## Computed outward shift of the neighbours and defect formation energy across silver vacancies

Calculated values of outward shift of the neighbours and defect formation energy are given for 15 silver vacancies. The calculations used PBEsol in Quantum ESPRESSO.

| crystal | crystal structure | defect | mean outward shift of neighbours (Å) | defect formation energy (eV) |
|---|---|---|---|---|
| InAg3 | P-3m1 | Ag vacancy (next to 12 Ag), cell of 35 atoms | -0.030 | 1.1 |
| BaAg5 | P6/mmm | Ag vacancy (8-fold site), cell of 35 atoms | 0.013 | 0.8 |
| Ag | fcc | Ag vacancy, cell of 26 atoms | -0.030 | 0.9 |
| Ag3Au | P-6m2 | Ag vacancy (next to 9 Ag and 3 Au), cell of 35 atoms | -0.031 | 0.9 |
| CrAgS2 | R3m | Ag vacancy, cell of 27 atoms | 0.006 | 0.2 |
| AgW3 | Cu3Au type | Ag vacancy, cell of 31 atoms | -0.049 | 4.3 |
| Mg6AgAu | P4/mmm | Ag vacancy, cell of 31 atoms | 0.051 | 1.2 |
| FeAgO2 | R-3m | Ag vacancy, cell of 27 atoms | 0.011 | 0.0 |
| ScAg | CsCl type | Ag vacancy, cell of 31 atoms | -0.064 | 0.9 |
| Cu3Ag | Cu3Au type | Ag vacancy, cell of 31 atoms | -0.073 | 1.2 |
| AgAuO | Cmme | Ag vacancy, cell of 23 atoms | -0.388 | 0.4 |
| MgAg | R-3m | Ag vacancy, cell of 31 atoms | -0.010 | 0.8 |
| AgAu2 | P-3m1 | Ag vacancy, cell of 26 atoms | -0.038 | 0.9 |
| Ag2F | CdI2 type | Ag vacancy, cell of 26 atoms | 0.035 | 0.7 |
| CdAg | CsCl type | Ag vacancy, cell of 31 atoms | -0.112 | 0.5 |

No clear link between the outward shift of the neighbours and the defect formation energy appears in these data. Of all the entries, the Ag vacancy in AgW3 has the highest defect formation energy, at 4.3 eV. The lowest defect formation energy, 0.0 eV, is found for the Ag vacancy in FeAgO2. All defects are neutral. Their energies refer to atoms exchanged with the pure elements.